The table lists the bulk moduli of 10 crystals of two elements, calculated with PBEsol in the unnamed code. The mean atomic mass requires no calculation beyond the formula, so it is not a computed result.

| crystal | mean atomic mass (u) | bulk modulus (GPa) |
|---|---|---|
| AuPb2 (I4/mcm) | 203.79 | 68 |
| HfPt3 (Pm-3m) | 190.93 | 258 |
| HgO (P3_221) | 108.29 | 32 |
| OsTe2 (Pa-3) | 148.48 | 147 |
| Co3Al (Pm-3m) | 50.95 | 207 |
| TaRu3 (Pm-3m) | 121.04 | 305 |
| PrN (rock salt) | 77.46 | 146 |
| AgGa (Pm-3m) | 88.80 | 83 |
| CeIn3 (Pm-3m) | 121.14 | 64 |
| CrC (Fm-3m) | 32.00 | 254 |

The highest bulk modulus in the table belongs to TaRu3 (305 GPa), the lowest to HgO (32 GPa). There is no obvious connection here between the bulk modulus and the mean atomic mass. OsTe2 and PrN have nearly the same bulk modulus (147 GPa and 146 GPa) but clearly different values of the mean atomic mass: 148.48 u and 77.46 u.